The table lists 10 crystals of space group R3 that contain oxygen with their lattice parameter c, band gap and density. We calculated these values with SCAN, using VASP 6.6.1. The mean atomic mass is not a computed result. It follows directly from the chemical formula.

| crystal | c (Å) | band gap (eV) | mean atomic mass (u) | density (g/cm³) |
|---|---|---|---|---|
| Al3InO6 | 13.29 | 4.449 | 29.18 | 5.2 |
| Y2AlInO6 | 14.35 | 4.102 | 41.56 | 5.6 |
| Li2TaNbO6 | 14.19 | 4.408 | 38.37 | 5.7 |
| Na2BiSbO6 | 15.74 | 2.069 | 47.27 | 5.8 |
| NaLiTaNbO6 | 13.86 | 3.716 | 39.98 | 5.8 |
| Sc2AlBiO6 | 13.95 | 3.182 | 42.19 | 6.1 |
| LuAl3O6 | 13.20 | 5.867 | 35.19 | 6.2 |
| Al3BiO6 | 13.36 | 3.056 | 38.59 | 6.5 |
| ScAl2BiO6 | 13.17 | 3.345 | 40.39 | 6.5 |
| LiTaNbAgO6 | 13.95 | 2.493 | 48.47 | 6.9 |

Crystals with a larger band gap tend to have a lower mean atomic mass. The trend is not strict. An exception appears for Y2AlInO6 and Al3BiO6. Their band gaps are 4.102 eV and 3.056 eV, so the band gap of Y2AlInO6 is larger. Their mean atomic masses are 41.56 u and 38.59 u, so the mean atomic mass of Y2AlInO6 is higher.